## Calculated surface energy, electron affinity and band gap of films that contain zirconium

Below are 7 films that contain zirconium with their surface energy, electron affinity and band gap. The values come from calculations with r2SCAN, run in the unnamed plane-wave code.

```
crystal         crystal structure    film  surface energy (J/m²)  electron affinity (eV)  band gap (eV)
Li2MgZrO4(100)              I-4m2   6.3 Å                   1.08                     1.9           3.44
BaZrO3(100)                I4/mcm  11.9 Å                   1.32                     2.1           4.04
Sr2ZrSnO6(100)             P4/mbm   5.8 Å                   1.15                     2.3           3.40
SrZrO2(11-20)                 R3m   5.4 Å                   0.53                     2.5           0.19
ZrO2(100)                  Pca2_1   5.3 Å                   1.33                     3.4           4.22
ZrTiO4(100)                  Pmma   7.8 Å                   0.85                     4.1           2.83
ZrGeO4(010)                  Cmmm  13.5 Å                   1.19                     5.8           1.83
```

The band gap ranges from 0.19 eV for SrZrO2(11-20) to 4.22 eV for ZrO2(100). The band gap and the surface energy tend to rise together. A larger band gap mostly goes with a higher surface energy. Compare Li2MgZrO4(100) and ZrGeO4(010). Li2MgZrO4(100) has a larger band gap, 3.44 eV against 1.83 eV. Yet its surface energy is lower, 1.08 J/m² against 1.19 J/m².